### Crystals of space group P-4m2 that contain tellurium compared by band gaps

For 9 crystals of space group P-4m2 that contain tellurium, we calculated the band gaps with PBE in Quantum ESPRESSO 7.5, and the results are listed in the table. The structures used here had already been relaxed with another method, PBEsol. The mean atomic mass follows from the formula of each crystal and was not calculated.

```
crystal,mean atomic mass (u),band gap (eV)
Zr2InBiTe2,127,0.000
CuBiTe2,132,0.000
Hg4TeSeS2,134,0.000
Zr2GaBiTe2,119,0.000
Cd4TeSeS2,90,0.479
Cd2TeSe,108,0.497
Cd2TeS,96,0.529
ZnCdTe2,108,0.932
MgCdTe2,98,1.526
```

As a rule, the crystals with a higher mean atomic mass have a smaller band gap, though the rule is not strict. The tendency does not hold everywhere. Take ZnCdTe2 and Cd4TeSeS2: ZnCdTe2 has the higher mean atomic mass, 108 u against 90 u, but its band gap of 0.932 eV is larger than the 0.479 eV of Cd4TeSeS2. The 5 crystals that contain cadmium have a mean band gap of 0.793 eV. For the others the mean is 0.000 eV.